Mean nearest-neighbour distances calculated for crystals of space group Cm

For 10 crystals of space group Cm we have calculated the mean nearest-neighbour distances with PBEsol, using VASP, and the results are collected in the following table. One column stands apart: the mean atomic mass is fixed by the formula and is not a result of the calculations.

| crystal | mean atomic mass (u) | mean nearest-neighbour distance (Å) |
|---|---|---|
| ZnCd5Te3Se3 | 104 | 2.6414 |
| Mg4Te3S | 64 | 2.6212 |
| TaNbAsP | 95 | 2.5354 |
| Al6Sb3AsP2 | 55 | 2.4638 |
| Mg2Zn4Te3S3 | 66 | 2.4345 |
| Y3Ga2InN6 | 50 | 2.2006 |
| W3Mo5N8 | 71 | 2.1406 |
| Al2In3SbN4 | 58 | 2.0740 |
| AlGa2InO6 | 38 | 1.8905 |
| TiMoH | 48 | 1.8550 |

The largest mean nearest-neighbour distance in the table belongs to ZnCd5Te3Se3 (2.6414 Å), the smallest to TiMoH (1.8550 Å). A higher mean atomic mass mostly goes together with a larger mean nearest-neighbour distance in this table, although some crystals depart from this. Compare W3Mo5N8 with Al6Sb3AsP2. The mean atomic mass is 71 u for W3Mo5N8 and 55 u for Al6Sb3AsP2, so that of W3Mo5N8 is higher. Even so, the mean nearest-neighbour distance of W3Mo5N8, 2.1406 Å, is smaller than that of Al6Sb3AsP2, 2.4638 Å.